# Band gap and ionisation energy across sheets that contain bismuth

The table below lists band gap and ionisation energy for 11 sheets that contain bismuth. All values were calculated with LDA in GPAW. The geometries come from an earlier relaxation with PBEsol. That is not the method behind the values here.

| crystal | band gap (eV) | ionisation energy (eV) |
|---|---|---|
| LiBiCl4 | 2.731 | 7.4 |
| KBiCl4 | 2.572 | 7.6 |
| SrBiO2F | 1.385 | 5.0 |
| AgBiCl4 | 1.384 | 6.2 |
| GaBiS3 | 1.293 | 6.1 |
| SrBiTe2F | 0.815 | 5.5 |
| BiSb3Te4S2 | 0.693 | 5.3 |
| BiSb3Te4SeS | 0.616 | 5.2 |
| MnBi2S4 | 0.572 | 5.6 |
| MnBi2Se4 | 0.447 | 5.3 |
| MnBi2Te4 | 0.366 | 4.9 |

The ionisation energy of KBiCl4 is the highest here, 7.6 eV. The ionisation energy of MnBi2Te4 is the lowest, 4.9 eV. Crystals with a higher ionisation energy mostly have a larger band gap as well. It is a tendency, not a strict rule.

MnBi2S4 is one case that doesn't fit. Its ionisation energy of 5.6 eV is higher than the 5.0 eV of SrBiO2F. Its band gap of 0.572 eV is smaller than the 1.385 eV of SrBiO2F. The 3 crystals that contain chlorine have a mean ionisation energy of 7.1 eV. The others average 5.4 eV.